Crystals that contain tellurium: calculated band gap and volume per atom

This table holds the band gap and volume per atom that I calculated for 9 crystals that contain tellurium. The calculations were done with TM in VASP.

| crystal | band gap (eV) | volume per atom (Å³) |
|---|---|---|
| TeO3 (R-3c) | 1.59 | 11.4 |
| ZnTe (NiAs type) | 0.00 | 22.8 |
| MgTe (NiAs type) | 0.99 | 25.6 |
| ZnTe (R3m) | 1.64 | 27.8 |
| Ge3PbTe4 (Pm-3m) | 0.00 | 28.0 |
| GaAuTe2 (I-42d) | 0.00 | 29.4 |
| Mg2GaAgTe4 (I-42m) | 1.56 | 31.5 |
| MgTe (R3m) | 2.83 | 33.2 |
| ZnPbTe2 (P-4m2) | 0.18 | 36.0 |

In this table, knowing the volume per atom of a crystal tells me little about its band gap.